Table of density of states near the Fermi level, maximum atomic spin moment and mean nearest-neighbour distance for crystals of space group Pmm2

Below are 8 crystals of space group Pmm2. We calculated their density of states near the Fermi level, maximum atomic spin moment and mean nearest-neighbour distance with PBEsol, using the unnamed plane-wave code.

```
crystal    DOS within 0.2 eV of the Fermi level (states/eV per atom)  max. spin moment of an atom (μB)  mean nearest-neighbour distance (Å)
ErZrHf2                                                         1.82                               2.6                                3.135
RbCeSeO                                                         1.50                               0.8                                2.545
Co3Ni3Sn2                                                       1.33                               1.2                                2.511
MnCoNiPt                                                        1.13                               3.1                                2.473
CaTiAsBr                                                        0.89                               1.3                                2.677
ZnCdCu2O4                                                       0.50                               0.7                                2.095
Ba2VFeO6                                                        0.27                               2.9                                2.031
Ba2VMnO6                                                        0.21                               2.8                                2.050
```

ErZrHf2 has the highest density of states near the Fermi level in the table, with 1.82 states/eV per atom. Ba2VMnO6 has the lowest density of states near the Fermi level, with 0.21 states/eV per atom. Crystals with a higher density of states near the Fermi level tend to have a larger mean nearest-neighbour distance as well.

Not all crystals follow it. Co3Ni3Sn2 has a higher density of states near the Fermi level than CaTiAsBr, 1.33 states/eV per atom versus 0.89 states/eV per atom. Its mean nearest-neighbour distance, however, is smaller: 2.511 Å versus 2.677 Å. 4 crystals in the table contain oxygen. Their mean density of states near the Fermi level is 0.62 states/eV per atom. For the others, the mean is 1.29 states/eV per atom.